All values of maximum shift of a host atom and outward shift of the neighbours in this table come from PBE calculations performed with GPAW on 10 germanium vacancies in crystals that contain germanium.

| crystal | crystal structure | defect | max. shift of a host atom (Å) | mean outward shift of neighbours (Å) |
|---|---|---|---|---|
| SiGe7 | P3m1 | Ge vacancy (site 1 of 7), cell of 31 atoms | 0.28 | -0.218 |
| Si2Ge | Cm | Ge vacancy (site 1 of 4), cell of 35 atoms | 0.29 | -0.192 |
| CdGeAsN | P3m1 | Ge vacancy, cell of 35 atoms | 0.40 | 0.395 |
| Si5Ge3 | C2/c | Ge vacancy (next to 1 Ge and 3 Si), cell of 31 atoms | 0.23 | -0.152 |
| Si3Ge4Sn | Pm | Ge vacancy (next to 2 Ge and 2 Sn), cell of 31 atoms | 0.56 | -0.387 |
| Si3Ge7 | R3m | Ge vacancy (site 5 of 7), cell of 39 atoms | 0.43 | -0.243 |
| SiGe5 | R3 | Ge vacancy (site 6 of 6), cell of 23 atoms | 0.35 | -0.335 |
| GePb | zinc blende | Ge vacancy, cell of 31 atoms | 0.43 | -0.428 |
| SiGe3 | R-3m | Ge vacancy (site 2 of 3), +1% biaxial strain in the (0001) plane, cell of 31 atoms | 0.27 | -0.163 |
| Ge2Sn | P-3m1 | Ge vacancy (next to 3 Ge and 1 Sn), cell of 23 atoms | 2.03 | -0.558 |

There is a general tendency for the maximum shift of a host atom to be smaller where the outward shift of the neighbours is larger. An exception is the Ge vacancy in CdGeAsN: its outward shift of the neighbours (0.395 Å) is larger than that of the Ge vacancy in SiGe7 (-0.218 Å), yet its maximum shift of a host atom, 0.40 Å, is larger than that of the Ge vacancy in SiGe7 (0.28 Å). Of all entries, the Ge vacancy in Si5Ge3 has the smallest maximum shift of a host atom at 0.23 Å, whereas the Ge vacancy in Ge2Sn reaches 2.03 Å, the largest maximum shift of a host atom listed.